### Computed shear modulus, Poisson's ratio and maximum zone-centre phonon frequency without LO shift of crystals of four elements

The shear modulus, Poisson's ratio and maximum zone-centre phonon frequency without LO shift in the following table were computed in SevenNet 0.13.0 with SevenNet-0, for 14 crystals of four elements.

| crystal | structure | shear modulus (GPa) | Poisson's ratio | max. phonon at Γ, no LO shift (cm⁻¹) |
|---|---|---|---|---|
| In3SbAsN | P3m1 | 10.0 | 0.4077 | 440.42 |
| HfCo2NiSi4 | Pm | 41.2 | 0.3755 | 427.48 |
| Ba2InAgO4 | P4/mmm | 23.1 | 0.3541 | 572.66 |
| CsRbCu2O4 | Amm2 | 9.6 | 0.3505 | 585.40 |
| Sr4IrRuO8 | C2/m | 40.1 | 0.3462 | 582.51 |
| HfTi2MoO8 | C2/m | 76.3 | 0.3239 | 713.55 |
| Al2Ga3Sb2As3 | I-4m2 | 20.2 | 0.3233 | 313.87 |
| Al2RuBiO6 | R3 | 60.0 | 0.3162 | 634.61 |
| Cs2CuAuO2 | C2/m | 6.8 | 0.3135 | 588.87 |
| Al2Ga5As6P | R3m | 29.2 | 0.3027 | 353.28 |
| LiTi2InO6 | R3 | 55.8 | 0.2997 | 680.00 |
| CaHf2PbO6 | P4/mmm | 82.5 | 0.2879 | 793.52 |
| Lu2YAlO6 | R-3 | 71.4 | 0.2711 | 628.93 |
| Li2TaBiO6 | R3 | 61.2 | 0.2239 | 727.80 |

The maximum zone-centre phonon frequency without LO shift ranges from 313.87 cm⁻¹ for Al2Ga3Sb2As3 to 793.52 cm⁻¹ for CaHf2PbO6. As a rule, a higher maximum zone-centre phonon frequency without LO shift goes with a higher shear modulus in this table, with some exceptions.

This does not hold for Cs2CuAuO2 and HfCo2NiSi4. Although Cs2CuAuO2 has a higher maximum zone-centre phonon frequency without LO shift, 588.87 cm⁻¹ against 427.48 cm⁻¹, its shear modulus of 6.8 GPa is lower than the 41.2 GPa of HfCo2NiSi4. With maximum zone-centre phonon frequencies without LO shift of 585.40 cm⁻¹ and 582.51 cm⁻¹, CsRbCu2O4 and Sr4IrRuO8 hardly differ in this respect. In shear modulus, though, they are clearly apart: 9.6 GPa for CsRbCu2O4 and 40.1 GPa for Sr4IrRuO8. The 10 crystals that contain oxygen have a mean maximum zone-centre phonon frequency without LO shift of 650.78 cm⁻¹, the others one of 383.76 cm⁻¹.